**Calculated band gap and surface energy, films that contain phosphorus**

This data set holds 6 films that contain phosphorus with their band gap and surface energy, all calculated with PBEsol using GPAW 26.7.0.

```
crystal         crystal structure   film  band gap (eV)  surface energy (J/m²)
Hf2P2S(11-20)               P-3m1  7.5 Å           0.00                  0.736
Al2AsP(010)                Pmc2_1  6.8 Å           1.35                  0.730
Cd2P3I(001)                  C2/c  3.7 Å           1.23                  0.429
InP(110)                rock salt  5.8 Å           0.00                  0.878
ZrP2(010)                    Pnma  3.5 Å           0.00                  1.325
Al2InAsP2(100)               Imm2  4.0 Å           1.93                  0.674
```

Where the band gap was larger, the surface energy was mostly lower. Not every pair followed it. Al2AsP(010) had a larger band gap than Cd2P3I(001) (1.35 eV against 1.23 eV), but a surface energy of 0.730 J/m², which was higher than the 0.429 J/m² of Cd2P3I(001).